### Overview of defect formation energy and maximum shift of a host atom in lithium interstitials

For 8 lithium interstitials, the defect formation energy and maximum shift of a host atom were calculated with PBEsol using VASP, and the results are given below.

| crystal | crystal structure | defect | defect formation energy (eV) | max. shift of a host atom (Å) |
|---|---|---|---|---|
| Li2Si | R-3m | Li interstitial, cell of 25 atoms | -0.40 | 0.14 |
| Al6PN5 | P3m1 | Li interstitial, cell of 37 atoms | 1.27 | 0.10 |
| AlInCu2O4 | R-3m | Li interstitial, cell of 33 atoms | -0.01 | 0.29 |
| NiO | R-3m | Li interstitial, cell of 29 atoms | 1.62 | 0.28 |
| Al2Ga3InN6 | P3m1 | Li interstitial, cell of 37 atoms | 1.46 | 0.13 |
| ZnSiAs2 | I-42d | Li interstitial, cell of 33 atoms | 0.41 | 0.10 |
| Ga2AsP | R3m | Li interstitial, cell of 29 atoms | 0.41 | 0.07 |
| TiO2 | P4_2/mnm | Li interstitial, −1.2% biaxial strain in the (001) plane, cell of 25 atoms | -1.07 | 0.24 |

No clear tendency links the defect formation energy of these crystals to their maximum shift of a host atom. The largest maximum shift of a host atom in the table belongs to the Li interstitial in AlInCu2O4 (0.29 Å), the smallest to the Li interstitial in Ga2AsP (0.07 Å). A mean maximum shift of a host atom of 0.27 Å holds for the 3 crystals that contain oxygen, and a mean of 0.11 Å for all others.

Defect energies are for neutral defects, with atoms exchanged with the pure elements.